Computed values of band gaps in crystals that contain nitrogen

The workflow computed band gaps for 10 crystals that contain nitrogen. It used vdW-DF-C09 as the method and SIESTA 5.4.2 as the program. The results are collected in the following table. The crystal structures were relaxed beforehand with rVV10. The mean atomic mass is fixed by the composition. The calculations play no part in it.

```
crystal,mean atomic mass (u),band gap (eV)
Al2BN3 (Amm2),17.8,2.51
B2AsN (C2/m),27.6,0.00
B2AsN (P-3m1),27.6,0.00
BN (P-6m2),12.4,4.25
AlB5N6 (P-62m),13.8,3.70
B2SbN (P-3m1),39.3,0.00
B2PN (P-3m1),16.7,0.00
Al5BN6 (P-62m),19.1,2.17
AlN (P-6m2),20.5,1.89
BN (P6_3/mmc),12.4,3.51
```

The band gap and the mean atomic mass mostly move in opposite directions. Where the band gap is larger, the mean atomic mass is usually lower. The tendency does not hold for every pair. For AlN, the band gap is larger than for B2PN (1.89 eV and 0.00 eV), but the mean atomic mass is higher (20.5 u and 16.7 u).